The table lists the volume per atom and density of states near the Fermi level of 7 crystals that contain carbon, calculated with r2SCAN in VASP.

\begin{tabular}{lrr}
\hline
crystal & volume per atom (Å³) & DOS within 0.2 eV of the Fermi level (states/eV per atom) \\
\hline
Ti4MoC2N3 (R3m) & 9.863 & 0.417 \\
Zr3CN2 (Immm) & 12.414 & 0.276 \\
GePbC (P-3m1) & 20.406 & 0.148 \\
TiTa3C4 (C2/m) & 10.925 & 0.296 \\
NbCrC (P4/nmm) & 11.537 & 0.535 \\
TiNbAlC (P-3m1) & 14.220 & 0.288 \\
Ge5C (P3m1) & 19.222 & 0.072 \\
\hline
\end{tabular}

The highest density of states near the Fermi level in the table belongs to NbCrC, at 0.535 states/eV per atom, and the lowest density of states near the Fermi level to Ge5C, at 0.072 states/eV per atom. On the whole, the density of states near the Fermi level and the volume per atom move in opposite directions, with a higher density of states near the Fermi level mostly matching a smaller volume per atom. A departure from this pattern appears for GePbC and Ge5C. The density of states near the Fermi level is higher for GePbC (0.148 states/eV per atom) than for Ge5C (0.072 states/eV per atom), yet the volume per atom is larger for GePbC (20.406 Å³) than for Ge5C (19.222 Å³).